Using PBEsol as implemented in SIESTA 5.4.2, the density of states near the Fermi level and work function were computed for 6 films that contain copper. The table summarizes these values. Structural relaxation was done separately, with LDA, before the properties were calculated.

| crystal | crystal structure | film | DOS within 0.2 eV of the Fermi level (states/eV per atom) | work function (eV) |
|---|---|---|---|---|
| SrCuAgSi(11-20) | R3m | 4.2 Å | 0.3 | 3.20 |
| Cu3Pt(100) | P2/m | 12.6 Å | 0.4 | 4.80 |
| Al4CuRh(100) | I422 | 11.9 Å | 0.4 | 4.11 |
| Ti2CoCu(010) | P2_1/m | 9.0 Å | 1.0 | 3.20 |
| NiCu(10-10) | R-3m | 5.6 Å | 1.3 | 4.83 |
| Ni3CuPt2(001) | P2/m | 18.7 Å | 1.8 | 5.33 |

In general, the work function is larger where the density of states near the Fermi level is higher, with some exceptions. The comparison of Ti2CoCu(010) with Cu3Pt(100) runs against this pattern. Although Ti2CoCu(010) has a higher density of states near the Fermi level (1.0 states/eV per atom versus 0.4 states/eV per atom), its work function of 3.20 eV is smaller than that of Cu3Pt(100) (4.80 eV). The highest density of states near the Fermi level in the table belongs to Ni3CuPt2(001) (1.8 states/eV per atom), while SrCuAgSi(11-20) has the lowest (0.3 states/eV per atom).